Calculated density of states near the Fermi level and maximum shift of a host atom for niobium vacancies in crystals that contain nitrogen

The table below lists 13 niobium vacancies in crystals that contain nitrogen with their density of states near the Fermi level and maximum shift of a host atom. All values were calculated with PBE in Quantum ESPRESSO.

```
crystal	crystal structure	defect	DOS within 0.4 eV of the Fermi level (states/eV per atom)	max. shift of a host atom (Å)
TiNb2Mo2N5	P3m1	Nb vacancy (site 2 of 2), cell of 39 atoms	0.4	0.089
HfTi2NbN4	P3m1	Nb vacancy, cell of 31 atoms	0.4	0.092
NbV2N3	P-6m2	Nb vacancy, cell of 23 atoms	0.4	0.102
TaNbN2	P31m	Nb vacancy (6-fold site), cell of 35 atoms	0.2	0.109
Ti2NbCN2	P3m1	Nb vacancy, cell of 23 atoms	0.3	0.109
NbN	NiAs type	Nb vacancy, cell of 35 atoms	0.3	0.111
TaNb2N3	P-6m2	Nb vacancy, cell of 23 atoms	0.3	0.119
Nb2N	P-31m	Nb vacancy, cell of 26 atoms	0.4	0.127
HfNbN2	P-6m2	Nb vacancy, cell of 35 atoms	0.4	0.129
TiNbCN	R3m	Nb vacancy, cell of 27 atoms	0.3	0.140
Nb4CN3	Cm	Nb vacancy (next to 3 C and 3 N), cell of 23 atoms	0.3	0.152
Ti2NbN3	Immm	Nb vacancy, cell of 29 atoms	0.4	0.152
Nb2VCN2	I4/mmm	Nb vacancy, cell of 29 atoms	0.4	0.158
```

Knowing the density of states near the Fermi level of a crystal here does not tell you much about its maximum shift of a host atom.